Listed here are 12 crystals of space group R-3m that contain indium together with their band gap and density. The calculations used PBE as implemented in CP2K.

```
crystal,band gap (eV),density (g/cm³)
Sc3InN4,0.68,5.320
InBi,0.00,8.813
InAg3O2,0.00,6.436
In4CoAu,0.00,8.830
Sc2InBN4,1.28,5.403
In,0.00,6.756
ScGa6InN8,0.53,6.837
Sc2AlInN4,1.38,5.347
GaIn4N5,0.00,7.924
InAlN2,1.57,6.506
AlInO2,0.00,5.990
NaInF4,3.86,4.350
```

Density ranges from 4.350 g/cm³ for NaInF4 up to 8.830 g/cm³ for In4CoAu. On the whole, band gap runs against density: where the density is higher, the band gap tends to be smaller. The trend does not hold for ScGa6InN8 and AlInO2. Although the density of ScGa6InN8 is higher (6.837 g/cm³ versus 5.990 g/cm³), its band gap is larger (0.53 eV versus 0.00 eV). InAg3O2 and InAlN2 have nearly the same density, 6.436 g/cm³ and 6.506 g/cm³, but clearly different band gaps, 0.00 eV and 1.57 eV.